The table covers 6 crystals of space group Pmm2 that contain palladium. Its columns give the formation energy and lattice parameter b, computed with PET-OMAD-S in UPET. Unlike the other values, the mean atomic mass is simply worked out from the formula.

| crystal | formation energy (eV/atom) | mean atomic mass (u) | b (Å) |
|---|---|---|---|
| Cu7Pd | −0.026 | 68.9 | 4.164 |
| Ag5PdSn2 | −0.128 | 110.4 | 5.745 |
| PdPtS2 | −0.442 | 91.4 | 6.095 |
| Cd7Pd | −0.116 | 111.7 | 4.765 |
| Ag7Pd | −0.010 | 107.7 | 4.681 |
| Hg7Pd | −0.053 | 188.8 | 4.617 |

Here formation energy and lattice parameter b mostly move in opposite directions. A higher formation energy usually comes with a smaller lattice parameter b. Ag7Pd and Cu7Pd break the pattern. With −0.010 eV/atom against −0.026 eV/atom, Ag7Pd has the higher formation energy. Its lattice parameter b of 4.681 Å is larger than the 4.164 Å of Cu7Pd. The formation energy ranges from −0.442 eV/atom for PdPtS2 to −0.010 eV/atom for Ag7Pd.